### Band gaps of crystals that contain gallium

In this experiment 7 crystals that contain gallium were calculated with PBEsol in ABINIT, and their band gaps are set out below. Unlike the other quantities, the mean atomic mass requires no calculation beyond the formula.

<table>
<tr><th>crystal</th><th>band gap (eV)</th><th>mean atomic mass (u)</th></tr>
<tr><td>GaSbAsP (P3m1)</td><td>0.0</td><td>74.3</td></tr>
<tr><td>AlGaAsN (P3m1)</td><td>0.0</td><td>46.4</td></tr>
<tr><td>ScGaN2 (P4/mmm)</td><td>0.0</td><td>35.7</td></tr>
<tr><td>Ga4SbAs2P3 (Cm)</td><td>0.2</td><td>64.3</td></tr>
<tr><td>Al2Ga2SbAsP2 (Pm)</td><td>0.3</td><td>56.5</td></tr>
<tr><td>AlGa2As3 (P3m1)</td><td>0.7</td><td>65.2</td></tr>
<tr><td>Al9GaIn2N12 (P31m)</td><td>2.1</td><td>29.6</td></tr>
</table>

Ordering the crystals by mean atomic mass does not bring the band gap into any recognisable order. Dividing the table by whether the crystals contain aluminium gives a mean band gap of 0.8 eV for the 4 that do and 0.1 eV for those that do not.